### Table of heat capacity at 300 K and formation energy for a set of crystals with the half-Heusler structure

This report covers 15 crystals with the half-Heusler structure. Their heat capacity at 300 K and formation energy were obtained from PET-OMAD-S calculations carried out in UPET 0.3.1 and are given in the following table.

```
crystal  isobaric heat capacity at 300 K (J/(K·mol of atoms))  formation energy (eV/atom)
RbKTe                                                    25.4                       -0.99
MgAgBi                                                   25.3                       -0.15
MgAgSb                                                   24.9                       -0.25
CaAuBi                                                   24.9                       -0.74
HfPdPb                                                   24.6                       -0.47
MgAgSn                                                   24.5                       -0.20
LiInSn                                                   24.4                       -0.24
LiCdBi                                                   24.3                       -0.26
LiHgP                                                    23.9                       -0.33
TiIrSb                                                   23.5                       -0.78
AlCuRu                                                   23.3                        0.24
LiCdP                                                    23.2                       -0.47
VRuSi                                                    22.9                       -0.26
LiZnP                                                    22.1                       -0.56
LiMgN                                                    18.5                       -0.72
```

No clear relation between heat capacity at 300 K and formation energy is apparent in this table. TiIrSb and AlCuRu have nearly the same heat capacity at 300 K (23.5 J/(K·mol of atoms) and 23.3 J/(K·mol of atoms)) but clearly different values of formation energy (-0.78 eV/atom and 0.24 eV/atom).